**Films with (11-20) faces: minimum direct gap and mean nearest-neighbour distance**

Using VASP with HSE06, we computed the minimum direct gap and mean nearest-neighbour distance of 8 films with (11-20) faces. The results are listed in the table.

| crystal | crystal structure | film | minimum direct gap (eV) | mean nearest-neighbour distance (Å) |
|---|---|---|---|---|
| AlBN2(11-20) | R3m | 7.1 Å | 3.56 | 1.59 |
| ZnAlAsSe(11-20) | R3m | 4.0 Å | 3.36 | 2.38 |
| MgS(11-20) | wurtzite | 18.1 Å | 4.53 | 2.42 |
| AlCdAsSe(11-20) | R3m | 6.2 Å | 1.81 | 2.45 |
| AlInAs2(11-20) | P3m1 | 12.4 Å | 1.85 | 2.49 |
| KZnP(11-20) | P6_3/mmc | 6.1 Å | 1.78 | 2.57 |
| ZnAlSbTe(11-20) | R3m | 6.5 Å | 1.30 | 2.62 |
| MgSnPbSe3(11-20) | P3m1 | 4.1 Å | 2.73 | 2.67 |

- Crystals with a larger mean nearest-neighbour distance tended to have a smaller minimum direct gap.
- This did not hold for MgSnPbSe3(11-20) and AlCdAsSe(11-20). The mean nearest-neighbour distance of MgSnPbSe3(11-20) was larger, 2.67 Å against 2.45 Å, yet its minimum direct gap was larger, 2.73 eV against 1.81 eV.
- The mean nearest-neighbour distance ranged from 1.59 Å for AlBN2(11-20) to 2.67 Å for MgSnPbSe3(11-20).